Volume per atom and density of selected crystals that contain nitrogen

The table below lists volume per atom and density for 19 crystals that contain nitrogen, calculated with PBEsol in VASP 6.6.1. Note on the mass column: it is determined by the formula and involves no calculation.

```
crystal	structure	volume per atom (Å³)	mean atomic mass (u)	density (g/cm³)
Al5GaP3N3	P3m1	14.9	28.3	3.2
Zn3Al2N4	C2/c	13.9	34.0	4.1
InB2AsN2	Cm	16.1	39.9	4.1
YScN2	Imma	12.8	40.5	5.3
YAlN2	R-3m	11.3	36.0	5.3
YGaN2	Cm	14.2	46.7	5.5
AlIn3PN3	P3m1	16.2	55.6	5.7
NbAlCN	P4/mmm	10.0	36.5	6.0
GaN	R3m	11.4	41.9	6.1
ZrGeN2	R-3m	12.7	48.0	6.3
Ga2InN3	C222_1	12.6	49.4	6.5
Pd2NCl	P-4m2	14.9	65.6	7.3
Sn3N4	Fd-3m	13.2	58.9	7.4
ZrTiMoN3	P3m1	10.3	46.2	7.5
TiVMo2N4	P3m1	9.4	43.3	7.6
FeNiN	P4/mmm	9.3	42.8	7.7
Zr2HfTiN4	I-4m2	11.1	58.1	8.7
Nb2Mo3N5	P-6m2	10.2	54.4	8.8
WMo2N3	P6_3/mmc	9.9	69.6	11.7
```

Density tends to follow mean atomic mass: the entries with a higher mean atomic mass mostly show a higher density. AlIn3PN3 and FeNiN do not fit the tendency. The mean atomic mass of AlIn3PN3 is higher (55.6 u against 42.8 u), while its density is lower (5.7 g/cm³ against 7.7 g/cm³). AlIn3PN3 has the heavier atoms but is still less dense than FeNiN, because its atoms take up more room: 16.2 Å³ per atom against 9.3 Å³. Density is mean atomic mass over volume per atom, and the volume difference outweighs the mass difference. Another case of this kind concerns Ga2InN3 and TiVMo2N4. Of the two, Ga2InN3 has the higher mean atomic mass, 49.4 u as opposed to 43.3 u, whereas its density is lower: 6.5 g/cm³ against 7.6 g/cm³ for TiVMo2N4. Although the atoms of Ga2InN3 are heavier than those of TiVMo2N4, they occupy more space (12.6 Å³ per atom against 9.4 Å³). Since density is mean atomic mass divided by volume per atom, the larger volume gives Ga2InN3 the lower density. Splitting the table, the 4 crystals that contain molybdenum average 8.9 g/cm³ in density, against 5.9 g/cm³ for all others. The density of WMo2N3 is the highest in the set (11.7 g/cm³), and that of Al5GaP3N3 is the lowest (3.2 g/cm³).